## The surface energy and density of states near the Fermi level of films with (001) faces

For each of 8 films with (001) faces, the table gives the surface energy and density of states near the Fermi level, computed with PBE using the unnamed code.

| crystal | crystal structure | film | surface energy (J/m²) | DOS within 0.2 eV of the Fermi level (states/eV per atom) |
|---|---|---|---|---|
| PtRu2(001) | Immm | 12.4 Å | 3.165 | 1.46 |
| HfTiN2(001) | Pmmn | 12.5 Å | 2.691 | 0.54 |
| TiSi(001) | Pnma | 10.0 Å | 2.424 | 0.87 |
| HfVN2(001) | Pmmn | 15.3 Å | 2.313 | 0.52 |
| TiPt8(001) | I4/mmm | 3.9 Å | 2.016 | 1.22 |
| ZrSi2(001) | Cmcm | 9.2 Å | 1.511 | 0.38 |
| SrRuO3(001) | Pnma | 8.4 Å | 1.029 | 0.38 |
| TaTeS(001) | F-43m | 16.0 Å | 0.244 | 0.51 |

A higher surface energy tends to go with a higher density of states near the Fermi level in this table. The trend is not without exceptions. The surface energy of HfTiN2(001) is higher than that of TiPt8(001), 2.691 J/m² compared with 2.016 J/m², but the density of states near the Fermi level of HfTiN2(001) is lower: 0.54 states/eV per atom against 1.22 states/eV per atom.